## Computed minimum direct gap and effective hole mass of some single layers

Here we compare 7 single layers by their minimum direct gap and effective hole mass. The values are not measured but calculated, with vdW-DF-cx in SIESTA.

```json
[
  {"crystal": "GaSBr", "minimum direct gap (eV)": 1.5, "hole mass (mₑ)": 0.450},
  {"crystal": "ZrSn2S6", "minimum direct gap (eV)": 1.3, "hole mass (mₑ)": 0.329},
  {"crystal": "ZrNCl", "minimum direct gap (eV)": 2.1, "hole mass (mₑ)": 2.437},
  {"crystal": "MoO3", "minimum direct gap (eV)": 2.4, "hole mass (mₑ)": 1.176},
  {"crystal": "ZrHf2S6", "minimum direct gap (eV)": 1.2, "hole mass (mₑ)": 0.245},
  {"crystal": "BN", "minimum direct gap (eV)": 4.5, "hole mass (mₑ)": 0.648},
  {"crystal": "ScHO2", "minimum direct gap (eV)": 4.6, "hole mass (mₑ)": 0.774}
]
```

By and large, effective hole mass and minimum direct gap rise together in this table, with a larger effective hole mass usually meaning a larger minimum direct gap. The tendency has exceptions. One is ZrNCl, which has a larger effective hole mass than BN (2.437 mₑ against 0.648 mₑ) but a minimum direct gap of 2.1 eV, smaller than the 4.5 eV of BN.